The table collects calculated formation energy, density and volume per atom for 8 crystals of space group Cm. The method was vdW-DF-cx, and the program SIESTA 5.4.2.

```
crystal      formation energy (eV/atom)  density (g/cm³)  volume per atom (Å³)
Si3Ge2C                            0.28             3.81                 17.56
In8Sb3As5                         -0.12             5.50                 31.31
GaCuI3Br                          -0.73             5.59                 29.41
InSb3Te4Se2                       -0.23             6.21                 30.70
GaInSbN                           -0.06             6.45                 20.61
Mn3TlAuO8                         -1.45             7.63                 11.62
TaW3TeS7                          -0.99             7.91                 18.96
TaNbWP3                           -0.84             9.96                 15.29
```

On the whole, the density is lower where the formation energy is higher, though the tendency is not without exceptions. The tendency has exceptions. One is GaInSbN, which has a higher formation energy than GaCuI3Br (-0.06 eV/atom against -0.73 eV/atom) but a density of 6.45 g/cm³, higher than the 5.59 g/cm³ of GaCuI3Br.

The formation energy ranges from -1.45 eV/atom for Mn3TlAuO8 to 0.28 eV/atom for Si3Ge2C. If we separate the 3 crystals that contain indium from the rest, we find a mean formation energy of -0.14 eV/atom for them and of -0.75 eV/atom for the others.